### Computed values of mean nearest-neighbour distance and density: crystals of three elements

The table lists mean nearest-neighbour distance and density for 12 crystals of three elements, calculated with r2SCAN in VASP 6.6.1. Mean atomic masses are taken from the formulas, not from the calculations.

\begin{tabular}{lrrr}
\hline
crystal & mean nearest-neighbour distance (Å) & mean atomic mass (u) & density (g/cm³) \\
\hline
Ge5Te4Se (I4/mmm) & 2.90 & 95.3 & 6.1 \\
TaW2Mo (F-43m) & 2.77 & 161.1 & 16.4 \\
In4Ni3Sn (P4mm) & 2.76 & 94.3 & 8.6 \\
Ge6SnPb5 (P-4m2) & 2.73 & 132.5 & 7.0 \\
SiGe3Sn4 (P3m1) & 2.63 & 90.1 & 5.3 \\
Cd3Se2S (Imm2) & 2.59 & 87.9 & 5.3 \\
ZrW3Si8 (Amm2) & 2.52 & 72.3 & 8.2 \\
Al4As3P (Amm2) & 2.42 & 45.5 & 3.4 \\
Ba3P2S8 (P-3m1) & 2.29 & 56.2 & 3.6 \\
B2SbAs (Cm) & 2.13 & 54.6 & 5.7 \\
Mg3NiO4 (Pm-3m) & 2.09 & 24.5 & 4.4 \\
HgSiN2 (R3m) & 1.85 & 64.2 & 8.6 \\
\hline
\end{tabular}

Where the mean atomic mass is higher, the density is mostly higher as well. Against the trend, Ge5Te4Se, although its mean atomic mass (95.3 u) is higher than that of HgSiN2 (64.2 u), has a density of 6.1 g/cm³, which is lower than the 8.6 g/cm³ of HgSiN2. For Ge5Te4Se the volume per atom is 25.7 Å³, for HgSiN2 it is 12.5 Å³. This difference outweighs the higher mean atomic mass of Ge5Te4Se and makes Ge5Te4Se the less dense crystal. The density is highest for TaW2Mo (16.4 g/cm³) and lowest for Al4As3P (3.4 g/cm³).